Crystals that contain cadmium: shear modulus and mean nearest-neighbour distance

The shear modulus and mean nearest-neighbour distance tabulated here were calculated for 13 crystals that contain cadmium. The calculations used MACE-MPA-0 and were run in MACE. Mean atomic masses are included for reference. They are fixed by the composition and do not come from the calculations.

```
crystal        structure  shear modulus (GPa)  mean nearest-neighbour distance (Å)  mean atomic mass (u)
ZnCdHgTe3             Cm                14.98                                 2.75                126.86
Cd3TeSeS            Imm2                13.75                                 2.68                 95.98
Cd6TeSe2S3          P3m1                13.43                                 2.63                 88.02
Zn3CdHg2Se3S3         Cm                18.28                                 2.49                 86.90
MgCd3Se4            P3m1                14.06                                 2.66                 84.68
AlCd2CuSe4           I-4                17.10                                 2.50                 78.90
Mg3Cd5SeS7          P3m1                15.13                                 2.53                 58.65
In2CdSnO6          P-6m2                16.81                                 2.10                 55.68
Zn7CdO8             Amm2                36.54                                 2.01                 43.63
Mg2Zn2CdO5          Imm2                36.32                                 2.02                 37.18
Mg2ZnCdO4           Imm2                68.05                                 2.11                 36.30
Mg3CdCu4O8            Pm                24.18                                 1.99                 35.47
MgZn2CdSi2O8        C2/m                64.72                                 1.82                 32.26
```

There is a general tendency for the mean atomic mass to be higher where the mean nearest-neighbour distance is larger, although the pattern is not strict. Mg3Cd5SeS7 and Zn3CdHg2Se3S3 illustrate an exception: the mean nearest-neighbour distance of Mg3Cd5SeS7 (2.53 Å) is larger than that of Zn3CdHg2Se3S3 (2.49 Å), but the mean atomic mass of Mg3Cd5SeS7 (58.65 u) is lower than that of Zn3CdHg2Se3S3 (86.90 u). The mean nearest-neighbour distance ranges from 1.82 Å for MgZn2CdSi2O8 up to 2.75 Å for ZnCdHgTe3.

Calculations of this sort leave open whether each of these crystals can be made. Some have so far existed only on paper.